Consider the 13 crystals of space group P6_3/mmc in the table below, whose minimum direct gaps have been obtained from LDA calculations run in FLEUR MaX-R8.1. We start from structures that had already been relaxed with PBEsol. The mean atomic mass is simply obtained from the formula of each crystal, not from the calculations.

| crystal | minimum direct gap (eV) | mean atomic mass (u) |
|---|---|---|
| C | 4.94 | 12 |
| BaGeO3 | 3.63 | 52 |
| YScO3 | 3.13 | 36 |
| LuYO3 | 3.06 | 62 |
| LaAgO2 | 2.96 | 70 |
| MgO | 2.74 | 20 |
| YCuO2 | 2.73 | 46 |
| YAuO2 | 2.57 | 79 |
| CuScO2 | 2.34 | 35 |
| ScAuO2 | 1.87 | 68 |
| AlCuS2 | 1.47 | 39 |
| ScN | 1.01 | 29 |
| GaCuS2 | 0.47 | 49 |

The minimum direct gap ranges from 0.47 eV for GaCuS2 up to 4.94 eV for C. No clear connection between the mean atomic mass and the minimum direct gap can be read from these values. Taking the 4 crystals that contain copper as one group, we find a mean minimum direct gap of 1.75 eV, and for all other crystals 2.88 eV.